Longitudinal speed of sound, phonon-limited resistivity at 300 K and shear modulus across crystals of space group C222

The table below lists the longitudinal speed of sound, phonon-limited resistivity at 300 K and shear modulus of 14 crystals of space group C222, all calculated with PBEsol in the unnamed code.

| crystal | longitudinal speed of sound (km/s) | resistivity from phonons at 300 K (μΩ cm) | shear modulus (GPa) |
|---|---|---|---|
| TiV2Si6 | 9.046 | 18.0 | 148 |
| NbV2Si6 | 8.704 | 42.4 | 150 |
| TiNb2Si6 | 8.377 | 14.9 | 142 |
| Ti2TaSi6 | 7.795 | 12.4 | 141 |
| Ti2VSi4Ge2 | 7.794 | 15.0 | 129 |
| Ti2MoSi4Ge2 | 7.638 | 17.7 | 134 |
| NbW2Si6 | 7.151 | 33.0 | 163 |
| TiTa2Si6 | 7.076 | 12.7 | 146 |
| Ti2VGe6 | 6.215 | 20.6 | 106 |
| Ti2NbGe6 | 6.197 | 18.8 | 109 |
| Ti2TaGe6 | 5.843 | 17.7 | 110 |
| TaNb2Ge6 | 5.839 | 49.2 | 118 |
| Zr2TaGe6 | 5.645 | 18.4 | 105 |
| TaW2Ge6 | 5.307 | 60.8 | 116 |

Shear modulus and longitudinal speed of sound tend to move together here. The crystals with a higher shear modulus mostly show a higher longitudinal speed of sound. NbW2Si6 and TiNb2Si6 go against this. NbW2Si6 has the higher shear modulus of the two (163 GPa against 142 GPa), yet its longitudinal speed of sound is lower: 7.151 km/s against 8.377 km/s. TiTa2Si6 and Ti2VSi4Ge2 are another exception: TiTa2Si6 has the higher shear modulus (146 GPa against 129 GPa), yet its longitudinal speed of sound is lower (7.076 km/s against 7.794 km/s). A similar shear modulus doesn't mean a similar longitudinal speed of sound. TiV2Si6 has 148 GPa and TiTa2Si6 has 146 GPa, but their longitudinal speed of sound comes out at 9.046 km/s and 7.076 km/s. Mean longitudinal speed of sound: 7.948 km/s for the 8 crystals that contain silicon, 5.841 km/s for all others. The series TiV2Si6 9.046 km/s, TiNb2Si6 8.377 km/s, TiTa2Si6 7.076 km/s swaps one element for the next one down the group, and the longitudinal speed of sound drops every time.